Table of work function, surface energy and density of states near the Fermi level for films that contain hafnium

Listed below are the work function, surface energy and density of states near the Fermi level of 14 films that contain hafnium, each computed at the PBEsol level with VASP.

```
crystal          crystal structure    film  work function (eV)  surface energy (J/m²)  DOS within 0.2 eV of the Fermi level (states/eV per atom)
HfTi2Nb3C6(100)               C2/m  19.9 Å                3.97                  1.806                                                       0.26
HfNb2CN2(10-10)              P-3m1  10.9 Å                4.16                  2.596                                                       0.36
Zr3Hf2N5(100)                 C2/m  18.5 Å                4.02                  2.941                                                       0.35
ZrHfMo2C4(010)                C2/m   4.7 Å                3.91                  3.122                                                       0.39
ZrHf3Ti2N6(100)               C2/m   9.4 Å                3.08                  2.974                                                       0.39
ZrHf2WC4(010)                 C2/m   4.8 Å                3.73                  3.514                                                       0.43
HfTa2C3(110)                I4/mmm   4.5 Å                3.30                  2.047                                                       0.36
ZrHfAl6(100)                  I4mm   8.0 Å                4.31                  1.870                                                       0.50
HfNiSi2(100)                Pmn2_1   7.7 Å                4.19                  1.603                                                       0.38
HfGe2(001)                    Cmcm   7.5 Å                4.23                  1.361                                                       0.36
HfN(11-20)                wurtzite   3.5 Å                3.59                  1.072                                                       0.48
HfCoNiSi2(010)                C2/m   3.7 Å                4.64                  2.400                                                       0.60
HfTi2NbN4(010)                C2/m   7.6 Å                3.31                  2.954                                                       0.58
Hf2NiRu(110)                P4/mmm   8.9 Å                4.20                  2.028                                                       0.80
```

Within this table, the work function could not be predicted from the density of states near the Fermi level.